### Worked example: bulk moduli of crystals of two elements

Below you will find 7 crystals of two elements, together with their bulk moduli. These numbers were calculated using the unnamed plane-wave code and PBE+SOC. The mean atomic mass is included for comparison. It follows from the formula rather than from the calculations.

```
crystal	structure	mean atomic mass (u)	bulk modulus (GPa)
PtAl2	fluorite	83.01	130
LaN	rock salt	76.46	121
Li2Te	antifluorite	47.16	26
InN	zinc blende	64.41	122
PdIn	CsCl type	110.62	110
NiSb	NiAs type	90.23	111
PbF2	fluorite	81.73	67
```

There is no clear link between the bulk modulus and the mean atomic mass among these crystals. The bulk modulus ranges from 26 GPa for Li2Te up to 130 GPa for PtAl2.